## Results for crystals of space group P4/mmm (Fermi velocity and volume per atom)

What follows are calculated Fermi velocity and volume per atom for 11 crystals of space group P4/mmm. I did the calculations in SIESTA at the vdW-DF-cx level. The mean atomic mass is not something I calculated. It follows directly from the formula.

| crystal | mean atomic mass (u) | mean Fermi velocity (×10⁵ m/s) | volume per atom (Å³) |
|---|---|---|---|
| TiTaW2 | 149.12 | 4.89 | 16.194 |
| HgSnTeSe | 131.47 | 6.68 | 27.147 |
| InSnTe2 | 122.18 | 5.94 | 31.419 |
| La2AlCu | 92.09 | 3.25 | 24.795 |
| Ga2Cu | 67.66 | 10.82 | 15.441 |
| Zr2CN | 52.12 | 8.05 | 12.391 |
| AlInO2 | 43.45 | 3.56 | 14.249 |
| TiAl | 37.42 | 3.70 | 16.067 |
| CaCuO2 | 33.91 | 6.47 | 11.678 |
| AlCuO2 | 30.63 | 1.83 | 10.543 |
| MgCuO2 | 29.96 | 6.41 | 10.200 |

- There is a loose tendency for crystals with a larger volume per atom to have a higher mean atomic mass too.
- Compare InSnTe2 with TiTaW2. The volume per atom of InSnTe2 is 31.419 Å³, that of TiTaW2 16.194 Å³, but the mean atomic mass of InSnTe2, 122.18 u, is lower than that of TiTaW2, 149.12 u.
- I averaged the volume per atom separately: 11.668 Å³ for the 4 crystals that contain oxygen, and 20.493 Å³ for the rest.